# A table of minimum optical phonon frequency and lattice parameter a for crystals of space group P-4m2 that contain nickel

Below are the minimum optical phonon frequency and lattice parameter a of 7 crystals of space group P-4m2 that contain nickel. They come from MEAM calculations in LAMMPS.

| crystal | min. optical phonon at Γ (cm⁻¹) | a (Å) |
|---|---|---|
| Fe2Co3Ni3 | 148.28 | 3.560 |
| Mn2Co3Ni3 | 139.83 | 3.560 |
| MnFe2Co2Ni7 | 101.25 | 3.553 |
| FeCo4Ni3 | 146.15 | 3.552 |
| CrFe2Co2Ni7 | 97.84 | 3.551 |
| MnCo4Ni3 | 146.56 | 3.543 |
| MnFeCo3Ni3 | 141.07 | 3.543 |

The minimum optical phonon frequency does not follow the lattice parameter a in any clear way here.